Using VASP with r2SCAN+rVV10, I calculated the minimum direct gap and volume per atom of 9 crystals of space group C2/c, and these are the values.

| crystal | minimum direct gap (eV) | volume per atom (Å³) |
|---|---|---|
| LiMgBO3 | 5.537 | 8.9 |
| NaMgBO3 | 4.680 | 9.7 |
| FeO4 | 0.822 | 12.3 |
| RuO4 | 2.608 | 14.1 |
| OsO4 | 3.469 | 14.7 |
| CrHg2O4 | 1.157 | 16.1 |
| Hg2MoO4 | 1.945 | 16.1 |
| Hg2WO4 | 2.072 | 16.1 |
| Pb3TeSe2 | 0.716 | 30.8 |

Most crystals with a larger volume per atom have a smaller minimum direct gap. Compared with FeO4, Hg2WO4 has a larger volume per atom (16.1 Å³ against 12.3 Å³) and still a minimum direct gap that is larger (2.072 eV against 0.822 eV). Of all entries, LiMgBO3 shows the largest minimum direct gap, at 5.537 eV, while the smallest minimum direct gap belongs to Pb3TeSe2, at 0.716 eV.